Computed mean nearest-neighbour distance and formation energy for crystals of three elements

The table collects the calculated mean nearest-neighbour distance and formation energy of 20 crystals of three elements, obtained with r2SCAN+D3(BJ) as implemented in VASP 6.6.1. No calculation is required for the mean atomic mass, which is determined by the formula.

```
crystal	mean nearest-neighbour distance (Å)	mean atomic mass (u)	formation energy (eV/atom)
Hf2TeSe3 (P3m1)	2.716	120	-1.224
La2Be3P4 (P-6m2)	2.290	48	-0.784
MgGeN2 (Pna2_1)	1.914	31	-0.821
Sn2SeS3 (C2/m)	2.592	69	-0.539
GePb2C (P3m1)	2.422	125	1.001
Ba3BiN (P6_3/mmc)	2.903	127	-1.105
Zr2Te5S (Pm)	2.758	107	-0.924
Ga3In5Te8 (P3m1)	2.716	113	-0.417
ScB2N3 (R32)	1.549	18	-0.994
NbBSe (R-3m)	2.294	61	-0.930
Bi2Sb2S3 (R-3m)	2.812	108	-0.323
VW3S8 (Pmm2)	2.380	72	-0.998
Nb4Te7S (P3m1)	2.671	108	-0.581
NbWTe4 (Cm)	2.733	131	-0.302
Mo4Te5S3 (Pm)	2.567	93	-0.473
Zr2TeSe3 (P3m1)	2.742	91	-1.290
Hf3TiSe8 (C2/m)	2.623	101	-1.489
MgGeO3 (P4mm)	1.850	29	-2.128
Ga2SeS (R3m)	2.393	63	-0.740
Ti2Te3Se (P2_1/m)	2.688	93	-0.938
```

The largest mean nearest-neighbour distance in the table is found for Ba3BiN (2.903 Å), and the smallest mean nearest-neighbour distance for ScB2N3 (1.549 Å). In most cases, the mean nearest-neighbour distance is larger where the mean atomic mass is higher. One deviation is seen for GePb2C compared with Zr2TeSe3: the mean atomic mass is higher for GePb2C (125 u) than for Zr2TeSe3 (91 u), whereas the mean nearest-neighbour distance of GePb2C (2.422 Å) is smaller than that of Zr2TeSe3 (2.742 Å).